### Table of band gaps for crystals that contain selenium

The values below are calculated, not measured. They give the band gaps of 13 crystals that contain selenium, from LDA runs in VASP. Before these calculations, all structures had been relaxed with PBEsol. The mean atomic mass is not a calculated result. It follows from the formula.

```
crystal      structure  band gap (eV)  mean atomic mass (u)
VAlSe4             I-4           0.20                 65.63
HgSe            P3_221           0.56                139.78
Cd4Se3S          P-43m           0.46                 89.83
GeSb2Te3Se        Imm2           0.00                111.13
AlAgSeS             Cc           1.33                 61.47
NiPdSe4           P2/m           0.00                 80.17
Bi2SeO2         I4/mmm           0.41                105.79
IrRuSe4         P2_1/c           0.00                101.53
Zn3CdHgSe5        Imm2           0.32                 90.40
CoSe2             Pa-3           0.00                 72.29
HfSe2           P2_1/c           0.33                112.14
Si3GeAs4SeO         P1           0.36                 55.15
Cu2ZnSnSe4       I-42m           0.00                 78.38
```

In this table, the mean atomic mass and the band gap show no clear relation.